We calculated the effective hole mass and band gap of 9 crystals that contain zinc with PBEsol+D3 in GPAW 26.7.0. The results are collected in the table below. All structures had first been relaxed with PBEsol. The properties were then calculated with another method. The mean atomic mass in the table is not a result of the calculations. It follows directly from the chemical formula.

```
crystal            hole mass (mₑ)  mean atomic mass (u)  band gap (eV)
Mg3ZnS2O2 (Cmmm)             1.18                  29.3          2.169
MgZn2Se3 (P3m1)              0.28                  65.3          1.451
MgZn2S3 (P3m1)               0.44                  41.9          2.243
Mg2ZnO3 (P-3m1)              1.07                  27.0          3.068
ZnF2 (P6_222)                2.12                  34.5          4.172
MgZn2Te3 (P3m1)              0.23                  89.6          1.309
Zn3PbSe2S2 (Cmm2)            0.71                  78.2          0.678
Ba2ZnN2 (I4/mmm)             0.62                  73.6          0.365
Zn2CdHgSe2S2 (Pm)            0.14                  83.2          0.390
```

ZnF2 has the largest effective hole mass, 2.12 mₑ. Zn2CdHgSe2S2 has the smallest, 0.14 mₑ. The table shows a tendency for the mean atomic mass to decrease as the effective hole mass increases. Some crystals do not fit this tendency. The tendency does not hold for ZnF2 and Mg2ZnO3. For ZnF2, the effective hole mass is 2.12 mₑ and the mean atomic mass is 34.5 u. For Mg2ZnO3, they are 1.07 mₑ and 27.0 u. So ZnF2 has the larger effective hole mass but the higher mean atomic mass. Averaged over the 3 crystals that contain selenium, the effective hole mass is 0.38 mₑ. Averaged over the rest, it is 0.94 mₑ.